Films with (001) faces that contain oxygen: minimum direct gap and electron affinity

For 16 films with (001) faces that contain oxygen, minimum direct gap and electron affinity were calculated with HSEsol using VASP. The results are listed below. Before the calculations, each structure was relaxed with PBE.

```
crystal         crystal structure                     film  minimum direct gap (eV)  electron affinity (eV)
BaMgAg2O4(001)                  –   9 Å, Mg at the surface                      1.9                     4.4
SnO2(001)                  rutile                    8.1 Å                      1.9                     5.8
Ba2Sr3O5(001)                   –  13 Å, Ba at the surface                      2.5                     1.0
Si5Te2O8(001)                   –   9 Å, Te at the surface                      2.5                     3.9
Si5Se2O8(001)                   –   9 Å, Se at the surface                      3.5                     3.7
SrO(001)                        –  13 Å, Sr at the surface                      3.5                     1.1
MgGeO3(001)                  C2/c                   10.3 Å                      3.8                     4.2
ZrTiO4(001)                  P2/c                   10.3 Å                      3.8                     3.5
HfO2(001)                  rutile                    4.8 Å                      4.0                     1.9
TiO2(001)                P4_2/mnm                    8.9 Å                      4.0                     3.5
Si5S2O8(001)                    –    9 Å, S at the surface                      4.1                     3.9
Sr3Ca2O5(001)                   –  13 Å, Ca at the surface                      4.1                     1.3
SiGeO4(001)                P2_1/c                    9.4 Å                      4.5                     4.0
MgO(001)                rock salt                   17.0 Å                      5.0                     1.4
MgHf2O5(001)                 Cmcm                   10.5 Å                      5.2                     1.7
SiO2(001)                P4_12_12                    8.9 Å                      5.3                     4.1
```

Electron affinity is largest for SnO2(001) (5.8 eV) and smallest for Ba2Sr3O5(001) (1.0 eV). Knowing electron affinity gives no clear indication of minimum direct gap for these crystals. Of the crystals, 3 contain strontium. Their electron affinity averages 1.1 eV, against 3.5 eV for the remainder.